For this exercise I calculated the substitution energy, change in volume per atom and distance to the site's neighbours of 11 point defects in crystals that contain zirconium with rVV10, running the unnamed code, and collected the results in the table below.

```
crystal	crystal structure	defect	substitution energy (eV)	change in volume (%)	mean distance to neighbours (Å)
ZrSnS4	P-3m1	V-doped, cell of 24 atoms	2.9	-2.8	2.460
ZrI2Cl2	P2/c	S-doped, cell of 30 atoms	2.0	-1.0	2.461
ZrTiS4	P-3m1	Nb-doped, cell of 24 atoms	1.6	-2.2	2.503
ZrHfTiS6	P3m1	P-doped, cell of 36 atoms	2.6	-0.8	2.590
ZrTiSe4	P2/m	As-doped, cell of 24 atoms	1.6	-0.9	2.644
Zr2TeSe2S	P3m1	Ta-doped, cell of 24 atoms	1.7	-1.7	2.660
ZrHf2Se4S2	Cm	As-doped, cell of 27 atoms	2.5	-0.9	2.690
ZrHf3S8	P-3m1	Y-doped, cell of 36 atoms	0.3	0.5	2.705
Zr3Te2	I4/mmm	Se-doped, cell of 25 atoms	-0.8	-1.0	2.814
Zr2HfTe2Se2S2	C2	Sb-doped, cell of 27 atoms	3.4	0.2	2.883
Zr3TiTe7Se	P3m1	I-doped, cell of 36 atoms	-0.6	0.7	3.032
```

- Of all entries, I-doped Zr3TiTe7Se has the largest change in volume per atom, at 0.7 %, and V-doped ZrSnS4 the smallest, at -2.8 %.
- I see a tendency for distance to the site's neighbours and change in volume per atom to go up together, with some exceptions.
- There are exceptions, such as Se-doped Zr3Te2 and P-doped ZrHfTiS6: Se-doped Zr3Te2 has the larger distance to the site's neighbours (2.814 Å against 2.590 Å), yet its change in volume per atom is smaller (-1.0 % against -0.8 %).

I treat the defects as neutral and take the pure elements as the source and sink for exchanged atoms.